Calculations with PBE in Quantum ESPRESSO 7.5 gave the band gaps for 8 crystals of space group P-4m2 that contain germanium, which are tabulated below. The crystal structures had been relaxed with PBEsol before these calculations. The column for mean atomic mass followed from the composition alone and did not depend on the calculations.

```json
[
  {"crystal": "SiGeSn6", "band gap (eV)": 0.000, "mean atomic mass (u)": 101.62},
  {"crystal": "Zr2Hf2SiGe3O16", "band gap (eV)": 4.544, "mean atomic mass (u)": 43.39},
  {"crystal": "TiGeO4", "band gap (eV)": 2.083, "mean atomic mass (u)": 30.75},
  {"crystal": "ZrHfPt2Ge2", "band gap (eV)": 1.202, "mean atomic mass (u)": 134.19},
  {"crystal": "Zr2HfGeO8", "band gap (eV)": 1.173, "mean atomic mass (u)": 46.80},
  {"crystal": "Hf2GeSnO8", "band gap (eV)": 3.963, "mean atomic mass (u)": 56.36},
  {"crystal": "Si2GeC", "band gap (eV)": 0.000, "mean atomic mass (u)": 35.20},
  {"crystal": "Si3Ge", "band gap (eV)": 0.365, "mean atomic mass (u)": 39.22}
]
```

No clear relation between the band gap and the mean atomic mass was found in this table. The mean band gap was 2.941 eV among the 4 crystals that contain oxygen and 0.392 eV among the others.

These results did not indicate whether all listed crystals are accessible in practice, and some of them have been described only on paper.